Listed are 11 crystals that contain nitrogen together with their formation energy, effective hole mass and effective electron mass. The numbers come from calculations with PBEsol, run in GPAW. The mean atomic mass in the table is taken from the formula, not from the calculations.

```
crystal      structure  formation energy (eV/atom)  hole mass (mₑ)  electron mass (mₑ)  mean atomic mass (u)
HgN2              C2/m                       0.111             0.5               0.130                  76.2
ScInC3N6            Cm                      -0.289             1.4               1.402                  25.4
Zn3N2O8         P2_1/c                      -0.637             1.8               0.401                  27.1
Y2Al3B3N8           Pm                      -0.983             1.5               1.093                  25.2
AlHgNO            Pmma                      -1.062             1.2               0.582                  64.4
TiGeN2O           P2_1                      -1.196             2.6               3.110                  32.9
Hf2SiN4           Imma                      -1.250             0.6               0.341                  63.0
Y2Sc2InN5           P1                      -1.493             0.9               0.349                  45.3
Hf5SiN8          F-43m                      -1.503             0.7               0.267                  73.8
Sc2TiN2O2        P-6m2                      -2.244             0.4               0.732                  28.3
BaSrTa2N2O4      I-42m                      -2.400             0.3               0.372                  67.9
```

At 3.110 mₑ, TiGeN2O tops the table in effective electron mass, while HgN2 sits at the bottom with 0.130 mₑ. Crystals with a larger effective electron mass tend to have a lower mean atomic mass, though the trend has exceptions. There are exceptions, AlHgNO among them. Its effective electron mass (0.582 mₑ) is larger than that of Y2Sc2InN5 (0.349 mₑ), while its mean atomic mass (64.4 u) is higher than that of Y2Sc2InN5 (45.3 u).